### Crystals that contain sulfur: Young's modulus, bulk modulus and formation energy

For 10 crystals that contain sulfur we calculated the Young's modulus, bulk modulus and formation energy with PET-MAD-S 1.6+D3(BJ), running UPET 0.3.1, and the results are summarised below.

| crystal | structure | Young's modulus (GPa) | bulk modulus (GPa) | formation energy (eV/atom) |
|---|---|---|---|---|
| LiGaS2 | I-42d | 62 | 48.7 | -1.2765 |
| Mg2Zn2TeS3 | Pmm2 | 64 | 60.6 | -1.1969 |
| NbReMoS6 | Cm | 82 | 51.6 | -1.0184 |
| Li6La2SeC2S | Cm | 113 | 65.0 | -0.7763 |
| Ga2SeS | P-3m1 | 54 | 37.0 | -0.7574 |
| Ga2Cu2SeS3 | C2 | 84 | 77.9 | -0.7186 |
| In3TeSeS | Cm | 35 | 24.9 | -0.6145 |
| PtSnSe2S2 | Pm | 66 | 43.5 | -0.4961 |
| Bi2TeSeS | R3m | 54 | 36.5 | -0.4309 |
| GeSeS | C2/m | 52 | 41.1 | -0.2707 |

The bulk modulus ranges from 24.9 GPa for In3TeSeS to 77.9 GPa for Ga2Cu2SeS3. In most cases a crystal with a higher Young's modulus also has a higher bulk modulus. Not every pair fits. Bi2TeSeS has a Young's modulus of 54 GPa and GeSeS one of 52 GPa, yet the bulk modulus of Bi2TeSeS (36.5 GPa) is lower than that of GeSeS (41.1 GPa).